We calculated the band gap and effective hole mass of 12 crystals that contain iodine with PBEsol in FLEUR MaX-R8.1. The table gives the values. Structural relaxation had been carried out earlier with PBE, and the relaxed structures were used as given. The mean atomic mass was taken from the chemical formula and was not calculated.

| crystal | structure | mean atomic mass (u) | band gap (eV) | hole mass (mₑ) |
|---|---|---|---|---|
| TlPbI3 | cubic perovskite | 158.46 | 1.35 | 0.1 |
| Tl2SnPbI6 | P4/m | 149.61 | 1.03 | 0.2 |
| Cs2SnPbI6 | P4/m | 135.31 | 0.99 | 0.2 |
| GePbI4 | C2/m | 131.24 | 1.04 | 0.7 |
| CsPbI2Cl | Pmmm | 125.87 | 2.30 | 0.5 |
| LiPbI3 | cubic perovskite | 118.97 | 1.34 | 0.1 |
| Cs2LiLaI6 | Fm-3m | 117.31 | 2.96 | 1.0 |
| Mn2BiI | P-6m2 | 111.44 | 0.38 | 0.4 |
| RbSrIBr2 | P4/mmm | 91.96 | 3.61 | 1.6 |
| KI | CsCl type | 83.00 | 3.14 | 0.9 |
| NaI | CsCl type | 74.95 | 2.19 | 0.8 |
| Na3ICl2 | P-3m1 | 44.46 | 2.85 | 0.8 |

The band gap ranged from 0.38 eV for Mn2BiI to 3.61 eV for RbSrIBr2, so these two crystals had the smallest and the largest band gap in the set. On the whole, the band gap was larger where the effective hole mass was larger, although the tendency was not strict. Comparing Mn2BiI with TlPbI3 went against the tendency: the effective hole mass of Mn2BiI was larger (0.4 mₑ against 0.1 mₑ), yet its band gap was smaller (0.38 eV against 1.35 eV). A mean band gap of 1.34 eV was found for the 6 crystals that contain lead, and one of 2.52 eV for all others.